The maximum atomic spin moments in this table belong to 10 crystals with the Heusler structure and result from calculations with r2SCAN in VASP 6.6.1. Before these calculations, another method, PBEsol, relaxed the structures. You do not need a calculation for the mean atomic mass, since the formula already gives it.

| crystal | max. spin moment of an atom (μB) | mean atomic mass (u) |
|---|---|---|
| Hf2MnCo | 0.9 | 118 |
| TiCo2Sn | 1.2 | 71 |
| Fe2CoRh | 3.2 | 68 |
| MnGaCo2 | 3.0 | 61 |
| MnFe2Ge | 2.3 | 60 |
| MnGaFe2 | 3.5 | 59 |
| TiFeCo2 | 3.1 | 55 |
| FeCo2Si | 3.1 | 50 |
| VCo2Si | 1.2 | 49 |
| CrAlCo2 | 1.6 | 49 |

Knowing the mean atomic mass of a crystal here tells you little about its maximum atomic spin moment.